## Calculated maximum atomic spin moment and maximum gap near the Fermi level of point defects in crystals that contain oxygen

For 9 point defects in crystals that contain oxygen, the table gives maximum atomic spin moment and maximum gap near the Fermi level. The values come from revTPSS calculations run in VASP. Before these calculations, all structures had been relaxed with PBE.

| crystal | crystal structure | defect | max. spin moment of an atom (μB) | max. gap near the Fermi level (eV) |
|---|---|---|---|---|
| Sr2HfTiO6 | I4/m | P-doped, cell of 40 atoms | 0.32 | 0.9 |
| MgZnO2 | P3m1 | 16.7% N, +2.4% biaxial strain in the (0001) plane | 0.46 | 0.9 |
| TiMnO3 | R-3 | Mn vacancy, cell of 39 atoms | 4.32 | 1.0 |
| SnO2 | P3_121 | 16.7% Ga | 0.41 | 1.0 |
| Nb2O5 | C2/c | Nb vacancy, cell of 27 atoms | 1.24 | 1.6 |
| Mg2SiGeO6 | Cm | Mg vacancy (6-fold site), cell of 29 atoms | 0.46 | 2.7 |
| Mg3ZnO4 | Pm-3m | Zn vacancy, cell of 31 atoms | 0.13 | 2.9 |
| Mg5Zn2O7 | C2/m | Mg vacancy (site 3 of 3), cell of 41 atoms | 0.18 | 3.0 |
| Si4SN4O | Cm | Si vacancy (4-fold site), cell of 29 atoms | 0.55 | 3.6 |

The maximum gap near the Fermi level and the maximum atomic spin moment of these crystals vary independently, as far as the table shows.